For 9 crystals that contain indium, the shear modulus, elastic constant C11, mean nearest-neighbour distance and longitudinal speed of sound were calculated with SevenNet-l3i5+D3(BJ) using SevenNet. The results are given below.

```
crystal     structure  shear modulus (GPa)  C11 (GPa)  mean nearest-neighbour distance (Å)  longitudinal speed of sound (km/s)
AgInTe2         I-42d                   10      46.81                                2.775                               2.950
AlIn3Sb2P2        R3m                   19      79.09                                2.612                               3.940
Na2InH4O4F     P4/nmm                   12      50.89                                1.366                               4.121
AlInP2          I-42d                   35     101.35                                2.414                               5.603
Ga2InN3        P6_3mc                   72     257.73                                1.980                               6.278
ScInO3            R3m                   55     239.90                                2.094                               6.507
Y2ScInO6           R3                   61     267.61                                2.133                               6.536
YGa2InO6        P-3m1                   69     239.65                                2.007                               6.571
ScInO3            R-3                   67     276.10                                2.085                               6.758
```

Where the elastic constant C11 is higher, the shear modulus is usually higher as well. The tendency does not hold for Y2ScInO6 and YGa2InO6. Although Y2ScInO6 has the higher elastic constant C11, 267.61 GPa compared with 239.65 GPa, its shear modulus of 61 GPa is lower than the 69 GPa of YGa2InO6. One more deviation occurs between ScInO3 (R-3) and Ga2InN3. Despite the higher elastic constant C11 of ScInO3 (R-3) (276.10 GPa, compared with 257.73 GPa for Ga2InN3), its shear modulus is lower: 67 GPa against 72 GPa.